This entry covers 15 crystals of space group I4/mmm that contain germanium. Their minimum optical phonon frequency and density of states near the Fermi level come from PBEsol calculations run in the unnamed code.

| crystal | min. optical phonon at Γ (cm⁻¹) | DOS within 0.2 eV of the Fermi level (states/eV per atom) |
|---|---|---|
| ThNi2Ge2 | 40.5 | 0.571 |
| Zn3Ge2As2O2 | -264.2 | 0.073 |
| LaScGe | 70.9 | 1.272 |
| ThMn2Ge2 | 114.2 | 0.521 |
| NbGe3 | 57.5 | 0.754 |
| TiGe3 | 47.7 | 0.599 |
| NaZn2Ge2 | 50.9 | 0.192 |
| TiMoGe | 120.4 | 0.662 |
| TiVGe | 132.4 | 0.565 |
| ThPt2Ge2 | -50.2 | 0.488 |
| Sc2Zn4FeGe2 | 73.7 | 0.444 |
| NbGe2 | 163.4 | 0.309 |
| TaVGe | 101.4 | 0.844 |
| LaNi2Ge2 | 20.7 | 0.792 |
| Ru2Ge3 | 101.6 | 0.746 |

NbGe2 has the highest minimum optical phonon frequency in the table, at 163.4 cm⁻¹, and Zn3Ge2As2O2 the lowest, at -264.2 cm⁻¹. The density of states near the Fermi level and the minimum optical phonon frequency vary largely independently of each other across the table. On average, the minimum optical phonon frequency comes to -46.5 cm⁻¹ for the 3 crystals that contain zinc and to 76.7 cm⁻¹ for the remaining ones. Negative entries in the phonon table are how imaginary frequencies are written here. Where one appears, the structure is not stable as given.